For 13 crystals that contain scandium, the minimum direct gaps were calculated with LDA using Elk 10.4.9, and the results are collected in the table below. Structural relaxation was carried out separately, with PBEsol, before the present calculations were run. The mean atomic mass listed here requires no calculation beyond averaging the atomic masses in the formula.

```
crystal                mean atomic mass (u)  minimum direct gap (eV)
YScGaInN4 (P2/m)                      46.80                    0.261
Sc2InN3 (P-3m1)                       41.13                    2.016
CuScO2 (R-3m)                         35.12                    1.818
YScInN3 (P3m1)                        48.45                    1.951
Sc2GaN3 (P-3m1)                       33.61                    1.901
ScInN2 (Pm)                           46.95                    1.513
ScAlInN3 (I4mm)                       38.13                    0.877
ScNiSb (half-Heusler)                 75.14                    1.302
ScInN2 (Pmma)                         46.95                    1.065
ScNiBi (half-Heusler)                104.21                    1.034
YScGaN3 (P3m1)                        40.93                    1.698
ScAlGaInN4 (P2/m)                     39.06                    0.966
Sc2AlN3 (P-3m1)                       26.49                    1.721
```

The minimum direct gap and the mean atomic mass do not appear to be related in any consistent way here. Of the crystals listed, Sc2InN3 has the largest minimum direct gap, at 2.016 eV, and YScGaInN4 the smallest minimum direct gap, at 0.261 eV.